The table below lists the basal-plane product of resistivity and mean free path and lattice parameter a of 10 crystals of space group I4/mmm that contain tungsten, all calculated with PBE in VASP.

```
crystal,basal-plane product of resistivity and mean free path (×10⁻¹⁶ Ω m²),a (Å)
WSi2,54.38,3.229
TiAl2W,15.75,3.899
AgW4,12.28,3.256
NbW4,11.69,3.201
TaW2,9.59,3.216
W4Mo,8.03,3.181
W2Mo,7.83,3.179
WMo2,7.08,3.169
TiW2,5.61,3.176
Re2W,4.72,3.141
```

WSi2 has the largest basal-plane product of resistivity and mean free path here, 54.38 ×10⁻¹⁶ Ω m², while Re2W has the smallest basal-plane product of resistivity and mean free path, 4.72 ×10⁻¹⁶ Ω m². The lattice parameter a and the basal-plane product of resistivity and mean free path mostly rise together here. The tendency does not hold everywhere. Compare TiAl2W and WSi2: the lattice parameter a is 3.899 Å for TiAl2W and 3.229 Å for WSi2, while the basal-plane product of resistivity and mean free path is 15.75 ×10⁻¹⁶ Ω m² for TiAl2W and 54.38 ×10⁻¹⁶ Ω m² for WSi2, so the basal-plane product of resistivity and mean free path of TiAl2W is smaller. A similar lattice parameter a does not mean a similar basal-plane product of resistivity and mean free path: WSi2 has 3.229 Å and TaW2 has 3.216 Å, but their basal-plane products of resistivity and mean free path are 54.38 ×10⁻¹⁶ Ω m² and 9.59 ×10⁻¹⁶ Ω m².